Crystals of space group C2/c and their calculated band gaps

The table gives the band gaps calculated for 7 crystals of space group C2/c. The calculations were performed with GPAW at the GLLB-SC level. The structures used here were obtained from a preceding relaxation with PBE. The values of the mean atomic mass follow from the formula of each crystal and are not computed quantities.

```json
[
  {"crystal": "Li6Hf2O7", "band gap (eV)": 7.80, "mean atomic mass (u)": 34.0},
  {"crystal": "Ca3Al2N4", "band gap (eV)": 5.08, "mean atomic mass (u)": 25.6},
  {"crystal": "MgH2SeO5", "band gap (eV)": 6.35, "mean atomic mass (u)": 20.6},
  {"crystal": "Cu2PbO2", "band gap (eV)": 2.44, "mean atomic mass (u)": 73.3},
  {"crystal": "Ca3Ga2N4", "band gap (eV)": 3.63, "mean atomic mass (u)": 35.1},
  {"crystal": "Li2ZrO3", "band gap (eV)": 7.04, "mean atomic mass (u)": 25.5},
  {"crystal": "Ca3In2N4", "band gap (eV)": 2.08, "mean atomic mass (u)": 45.1}
]
```

Crystals with a higher mean atomic mass tend to have a smaller band gap. A deviation is observed for Li6Hf2O7 compared with MgH2SeO5. Its mean atomic mass is higher (34.0 u against 20.6 u), but its band gap (7.80 eV) is larger than that of MgH2SeO5 (6.35 eV).